Crystals of space group P-1 that contain oxygen: volume per atom, formation energy and net spin moment per atom

The volume per atom, formation energy and net spin moment per atom tabulated here were calculated for 12 crystals of space group P-1 that contain oxygen. The calculations used PBE+U and were run in VASP. Mean atomic masses are included for reference. They are fixed by the composition and do not come from the calculations.

| crystal | mean atomic mass (u) | volume per atom (Å³) | formation energy (eV/atom) | net moment per atom (μB) |
|---|---|---|---|---|
| Cs2K2Mn3O5 | 49.07 | 19.5 | -1.68 | 0.00 |
| MgVB2O6 | 19.29 | 9.3 | -2.79 | 0.00 |
| Li4MnCr3O8 | 22.92 | 9.2 | -2.34 | 0.06 |
| Na2CrI6O18 | 42.49 | 15.3 | -1.12 | 0.07 |
| Na4V3MnO8 | 26.73 | 11.1 | -2.26 | 0.12 |
| V3Co2AgO8 | 36.18 | 11.6 | -1.84 | 0.14 |
| Cr2NiS2O10 | 25.79 | 11.9 | -1.54 | 0.27 |
| BaScV2O6 | 38.02 | 12.3 | -2.97 | 0.30 |
| NaLiV4O8 | 25.84 | 11.4 | -2.45 | 0.43 |
| VFeBiO5 | 49.47 | 14.7 | -2.01 | 0.50 |
| NbCr3O7 | 32.81 | 11.4 | -2.33 | 0.82 |
| GdTeO3F | 58.64 | 18.4 | -2.88 | 1.17 |

Taken as a whole, the table suggests that a larger volume per atom usually accompanies a higher mean atomic mass. NbCr3O7 and Cr2NiS2O10 illustrate an exception: the mean atomic mass of NbCr3O7 (32.81 u) is higher than that of Cr2NiS2O10 (25.79 u), but the volume per atom of NbCr3O7 (11.4 Å³) is smaller than that of Cr2NiS2O10 (11.9 Å³). The volume per atom ranges from 9.2 Å³ for Li4MnCr3O8 up to 19.5 Å³ for Cs2K2Mn3O5.